**Table of work function and density of states near the Fermi level for films with (100) faces**

This table gives 9 films with (100) faces with their work function and density of states near the Fermi level, calculated in CP2K with PBE. Structures were relaxed beforehand with PBEsol.

| crystal | crystal structure | film | work function (eV) | DOS within 0.2 eV of the Fermi level (states/eV per atom) |
|---|---|---|---|---|
| Cu2AgSn(100) | – | 9 Å, Sn at the surface | 4.562 | 0.297 |
| CoMo2S4(100) | C2/m | 11.0 Å | 3.793 | 0.574 |
| TaNbAsP(100) | Imm2 | 5.0 Å | 4.744 | 0.687 |
| TiSi2(100) | Fddd | 6.0 Å | 4.009 | 0.694 |
| TiNiSi2(100) | Pmn2_1 | 5.7 Å | 4.386 | 0.713 |
| HfCoNiSi2(100) | I-4m2 | 7.4 Å | 4.472 | 0.735 |
| CoAgSn2(100) | Pmn2_1 | 5.8 Å | 4.125 | 0.831 |
| HfCo2Si2(100) | I4/mmm | 7.4 Å | 4.564 | 0.951 |
| TaWMo(100) | Fmm2 | 7.9 Å | 4.057 | 0.974 |

Density of states near the Fermi level and work function are not clearly related here. The work function of TaNbAsP(100), 4.744 eV, is the largest in the table. That of CoMo2S4(100), 3.793 eV, is the smallest.